For 14 films that contain carbon, the table lists mean nearest-neighbour distance and surface energy as calculated at the PET-OMat-S level in UPET 0.3.1.

| crystal | crystal structure | film | mean nearest-neighbour distance (Å) | surface energy (J/m²) |
|---|---|---|---|---|
| Zr4As4C(100) | I4/mmm | 7.0 Å | 2.476 | 0.667 |
| HfTiCN(110) | P4/mmm | 6.6 Å | 2.177 | 1.400 |
| TaNb2CN2(010) | Imm2 | 6.6 Å | 2.155 | 1.110 |
| Nb3CN2(010) | Immm | 8.8 Å | 2.144 | 1.079 |
| Ta2NbV2C5(010) | Immm | 6.6 Å | 2.122 | 1.175 |
| MoC(11-20) | WC type | 7.2 Å | 2.110 | 3.457 |
| Ti6CN5(010) | C2/m | 13.6 Å | 2.073 | 2.552 |
| TaC(110) | zinc blende | 6.8 Å | 2.033 | 2.045 |
| Si3GeC2(100) | C2 | 5.1 Å | 1.954 | 0.973 |
| SiSnC2(11-20) | P3m1 | 8.4 Å | 1.954 | 1.571 |
| Al2CO(11-20) | P-6m2 | 5.2 Å | 1.938 | 1.378 |
| VAlC2(10-10) | P6_3mc | 11.4 Å | 1.936 | 1.712 |
| Si2C(100) | Imm2 | 4.8 Å | 1.931 | 1.775 |
| Ge5C3(010) | Cm | 8.4 Å | 1.884 | 0.291 |

The mean nearest-neighbour distance and the surface energy do not follow each other in any clear way here. Although the mean nearest-neighbour distance of Ta2NbV2C5(010) (2.122 Å) is close to that of MoC(11-20) (2.110 Å), their values of surface energy, 1.175 J/m² and 3.457 J/m², are well separated.